## Computed minimum direct gap and onset of strong absorption of crystals that contain strontium

The minimum direct gap and onset of strong absorption of 6 crystals that contain strontium were calculated with PBEsol in VASP 6.6.1 and are gathered in the table that follows. It should be kept in mind that calculations like these cannot tell whether all of the crystals are realisable, and some have never been made.

```
crystal                    minimum direct gap (eV)  onset of absorption above 10 per μm (eV)
BaSrBi2O6 (Cm)                                 1.0                                       1.0
BaSrSb2O6 (Cm)                                 1.7                                       1.8
SrBi2O6 (P-31m)                                1.5                                       2.5
SrSnO3 (Imma)                                  1.9                                       3.2
Sr2TaAlO6 (Fm-3m)                              3.6                                       4.4
SrSiO3 (cubic perovskite)                      3.6                                       6.6
```

The onset of strong absorption and the minimum direct gap move largely in step, and a larger minimum direct gap is found mostly among the crystals whose onset of strong absorption is higher. Among the crystals that break the pattern are SrBi2O6 and BaSrSb2O6, where a higher onset of strong absorption for SrBi2O6 (2.5 eV against 1.8 eV) goes with a smaller minimum direct gap (1.5 eV against 1.7 eV). The onset of strong absorption ranges from 1.0 eV for BaSrBi2O6 to 6.6 eV for SrSiO3.